Calculations with PET-OMAD-S, performed in UPET, provide the surface energy and mean nearest-neighbour distance of 13 films with (100) faces, which are shown in the table.

| crystal | crystal structure | film | surface energy (J/m²) | mean nearest-neighbour distance (Å) |
|---|---|---|---|---|
| CdSO4(100) | Pmn2_1 | 9.8 Å | 0.39 | 1.61 |
| MgZnO2(100) | Pmn2_1 | 5.0 Å | 1.28 | 1.90 |
| GaInO3(100) | C2/m | 19.1 Å | 0.48 | 1.91 |
| InB2P3(100) | Imm2 | 5.1 Å | 1.06 | 2.03 |
| CsScF4(100) | I-4m2 | 4.1 Å | 0.08 | 2.10 |
| HfNi2Si2(100) | I4/mmm | 5.6 Å | 2.27 | 2.32 |
| Al3As2P(100) | I-4m2 | 8.0 Å | 0.84 | 2.39 |
| RuTeSe(100) | Pmn2_1 | 9.9 Å | 1.17 | 2.44 |
| Cd2SeS(100) | Pmn2_1 | 8.3 Å | 0.33 | 2.50 |
| NbMo2(100) | Fmmm | 4.8 Å | 3.23 | 2.55 |
| BaPd2As2(100) | I4/mmm | 6.7 Å | 0.72 | 2.65 |
| Ag8Au(100) | I4/mmm | 12.9 Å | 1.22 | 2.81 |
| Ca2Au2Pb(100) | P4/mbm | 3.9 Å | 0.83 | 2.93 |

Knowing the mean nearest-neighbour distance of a crystal in this table does not allow a reliable guess at its surface energy. Among the crystals in the table, NbMo2(100) has the highest surface energy, at 3.23 J/m², and CsScF4(100) the lowest, at 0.08 J/m². Little separates Cd2SeS(100) and NbMo2(100) in mean nearest-neighbour distance (2.50 Å and 2.55 Å), but their surface energy clearly differs, at 0.33 J/m² and 3.23 J/m² respectively.